### Table: lattice parameter a and lattice thermal conductivity at 300 K of crystals of space group P-43m that contain selenium

I've put the lattice parameter a and lattice thermal conductivity at 300 K of 9 crystals of space group P-43m that contain selenium into the table below. The figures come from PBEsol calculations run in GPAW. I worked out the mean atomic mass from each formula, so it isn't a product of the calculations.

```
crystal   mean atomic mass (u)  a (Å)  lattice thermal conductivity at 300 K (W/(m K))
Be4TeSe3                 50.07   5.26                                             52.5
Be4Te3Se                 62.23   5.50                                             47.1
ZnBe3Se4                 51.04   5.27                                             29.0
Zn3BeSe4                 65.13   5.51                                             16.5
VCu3Se4                  69.68   5.53                                              7.3
NbCu3Se4                 74.93   5.60                                              6.2
TaCu3Se4                 85.93   5.61                                              6.1
NaLi7Se4                 32.29   6.10                                              4.8
Na7LiSe4                 40.31   6.69                                              2.0
```

The table suggests that the lattice thermal conductivity at 300 K tends to be lower in crystals whose lattice parameter a is larger, at least as a rule. Be4Te3Se goes against this: its lattice parameter a is larger than that of ZnBe3Se4 (5.50 Å against 5.27 Å), yet its lattice thermal conductivity at 300 K is higher (47.1 W/(m K) against 29.0 W/(m K)). Of all the crystals here, Be4TeSe3 has the highest lattice thermal conductivity at 300 K (52.5 W/(m K)) and Na7LiSe4 the lowest (2.0 W/(m K)).